Calculated band gaps of crystals that contain germanium

Using VASP 6.6.1 with PBE0, we computed band gaps for 7 crystals that contain germanium. The values follow. The geometries come from an earlier r2SCAN relaxation. The mean atomic mass is not a calculated result but follows from the formula.

```
crystal       structure  mean atomic mass (u)  band gap (eV)
CdCu2GeSe4        I-42m                  78.5            1.5
Cd2SiGeAs2P2         C2                  67.2            2.2
WGeO5                Pm                  48.1            3.1
Cs2GeSe3           C2/m                  95.9            3.4
TiSi2GeO8           P-1                  25.4            4.3
SiGeO4             P321                  27.5            6.6
SiGeO4             P312                  27.5            7.0
```

- Broadly, a crystal with a larger band gap has a lower mean atomic mass.
- This does not hold for Cs2GeSe3 and Cd2SiGeAs2P2. Although Cs2GeSe3 has the larger band gap (3.4 eV against 2.2 eV), its mean atomic mass of 95.9 u is higher than the 67.2 u of Cd2SiGeAs2P2.
- Of all entries, SiGeO4 (P312) has the largest band gap, at 7.0 eV, and CdCu2GeSe4 the smallest, at 1.5 eV.
- The 4 crystals that contain oxygen have a mean band gap of 5.2 eV, the others one of 2.4 eV.